### Computed band gaps in a set of crystals that contain silicon

Calculations with SCAN in GPAW gave the band gaps of 8 crystals that contain silicon, which are collected in the table. The structures used were those relaxed previously with r2SCAN, a separate method. The mean atomic mass requires no calculation of the kind described here. It is fixed by the formula.

```
crystal	structure	mean atomic mass (u)	band gap (eV)
WSi2	I4/mmm	80.00	0.000
HfTi3Si4	Pmmm	54.30	0.000
Si3Ge3SnC	R3m	54.11	0.000
Si5Ge3	Cmm2	44.79	0.602
Si3Ge	Pmn2_1	39.22	0.637
Zr2SiSnO8	Imm2	38.10	3.076
TiAlSi	Fdd2	34.31	0.000
SiGeO4	C222_1	27.45	5.140
```

As a tendency, the crystals whose band gap is larger show a lower mean atomic mass. One departure from this concerns Si5Ge3 and TiAlSi. Although the band gap of Si5Ge3 is larger, at 0.602 eV against 0.000 eV, its mean atomic mass is higher, at 44.79 u against 34.31 u.